**Worked example: formation energy and band gap of crystals of space group I-4m2**

Using r2SCAN as implemented in VASP, the formation energy and band gap were calculated for 8 crystals of space group I-4m2. The results are shown below. The mean atomic mass in the table is simply derived from the formula of each crystal.

```
crystal     formation energy (eV/atom)  mean atomic mass (u)  band gap (eV)
Hg5TeS4                         -0.176                125.88          0.000
La3Mo2N3O4                      -2.291                 59.55          0.000
KLiZnTe2                        -1.014                 73.32          2.025
GeBi2Te2S2                      -0.053                115.70          0.000
KLiCdTe2                        -1.021                 82.73          1.900
GaIn4Sb5                        -0.224                113.78          0.000
KLiHgTe2                        -0.873                100.37          0.980
GeSb2Te4                         0.010                118.08          0.000
```

If we order the crystals by formation energy, the mean atomic mass mostly increases along the list as well. Not every pair follows this. Although KLiZnTe2 has a higher formation energy than KLiCdTe2 (-1.014 eV/atom against -1.021 eV/atom), its mean atomic mass is lower (73.32 u against 82.73 u). The series KLiZnTe2 -1.014 eV/atom, KLiCdTe2 -1.021 eV/atom, KLiHgTe2 -0.873 eV/atom shows that the formation energy need not vary steadily down a group. The highest formation energy in the table is that of GeSb2Te4, at 0.010 eV/atom. At the other end stands La3Mo2N3O4, with -2.291 eV/atom.

Whether all of these crystals can be made is not something such calculations reveal. Some have only been studied on paper.